A table of point defects in crystals that contain nitrogen with change in volume per atom and density of states near the Fermi level

Here are 12 point defects in crystals that contain nitrogen. We calculated their change in volume per atom and density of states near the Fermi level with TPSS, using VASP 6.6.1.

```
crystal    crystal structure                      defect  change in volume (%)  DOS within 0.4 eV of the Fermi level (states/eV per atom)
NbN                NiAs type                       25% F                  8.12                                                       0.56
ZrHfN2                 P-6m2                       25% C                  2.01                                                       0.26
HfTi4N5                 I4/m                      25% Zr                  0.22                                                       0.43
Ta2Nb4CN2                 C2                      25% Pb                  6.82                                                       0.46
Hf2Ti2CN                  Pm                     12.5% V                 -2.26                                                       0.54
InBSbN                  P3m1  Be-doped, cell of 36 atoms                  0.68                                                       0.15
Zr2InN              P6_3/mmc                       25% P                  5.15                                                       0.43
W2Mo3N5                P-6m2                      25% Hf                  1.42                                                       0.51
Ti4CN                  I-4m2   O-doped, cell of 30 atoms                 -0.14                                                       0.58
Ti4C3N                  R-3m  Cl-doped, cell of 32 atoms                  3.65                                                       0.27
TaNbN2                 P-6m2                       25% V                 -2.17                                                       0.21
Hf7TiC4N4               Pmm2   W-doped, cell of 32 atoms                 -1.05                                                       0.25
```

In this set of crystals, the change in volume per atom and the density of states near the Fermi level don't show a clear connection. Which crystal has the largest change in volume per atom? That's NbN with 25% F, at 8.12 %. The smallest belongs to Hf2Ti2CN with 12.5% V, at -2.26 %.